The band gaps of 17 crystals that contain cadmium were obtained from HSE06@PBE calculations run in GPAW, and the results are tabulated here. The calculations used structures previously relaxed with PBEsol. The column of mean atomic mass was derived from the formulas alone.

| crystal | mean atomic mass (u) | band gap (eV) |
|---|---|---|
| AlInCdTe4 (I-4) | 109.23 | 1.86 |
| ZnIn4CdSe8 (C2) | 90.63 | 1.63 |
| MgCdTe2 (P-4m2) | 97.98 | 2.26 |
| ZnCd2Te3 (P3m1) | 112.17 | 1.49 |
| Cs2CdSeSO6 (R3m) | 53.20 | 4.87 |
| HfCdO3 (R3c) | 67.78 | 4.02 |
| CdSnPbCl6 (P312) | 72.34 | 2.57 |
| CdZnS2 (Cm) | 60.48 | 2.54 |
| Cd2SnO4 (spinel) | 58.22 | 1.68 |
| SrCdF4 (R-3m) | 46.00 | 6.25 |
| ZnCd4S5 (Cm) | 67.53 | 2.21 |
| Mg3Cd3SeS5 (P3m1) | 54.12 | 2.64 |
| Zn2CdSe3 (P6_3mc) | 80.01 | 1.78 |
| MgZn4Cd3O8 (P3m1) | 46.94 | 1.92 |
| Mg5Cd3S8 (P222) | 44.70 | 3.41 |
| Ca3CdO4 (P4/mmm) | 37.08 | 3.21 |
| Cd8Se7S (Pm) | 92.76 | 1.51 |

Of the crystals in the table, SrCdF4 had the largest band gap, at 6.25 eV, and ZnCd2Te3 the smallest, at 1.49 eV. Where the band gap was larger, the mean atomic mass was usually lower. HfCdO3 and MgZn4Cd3O8 went against this. With a band gap of 4.02 eV, HfCdO3 exceeded MgZn4Cd3O8, at 1.92 eV, yet the mean atomic mass of HfCdO3 was 67.78 u and thus higher than the 46.94 u of MgZn4Cd3O8.